The values of minimum direct gaps in the table come from PBEsol calculations in PySCF on 7 crystals of space group P-6m2. A relaxation with r2SCAN precedes these calculations and fixes the structures. The mean atomic mass does not come from the calculations but follows from the formula.

| crystal | minimum direct gap (eV) | mean atomic mass (u) |
|---|---|---|
| Sc5GaN6 | 1.492 | 32 |
| Y5GaN6 | 0.978 | 50 |
| CsZnP | 0.697 | 76 |
| Ba2TlPCl2 | 0.642 | 97 |
| SiGe | 0.457 | 50 |
| CsZnSb | 0.442 | 107 |
| CsZnAs | 0.350 | 91 |

The minimum direct gap ranges from 0.350 eV for CsZnAs to 1.492 eV for Sc5GaN6. Crystals with a higher mean atomic mass mostly have a smaller minimum direct gap. An exception is CsZnP, whose mean atomic mass of 76 u is higher than that of SiGe (50 u), while its minimum direct gap, 0.697 eV, is larger than that of SiGe, 0.457 eV.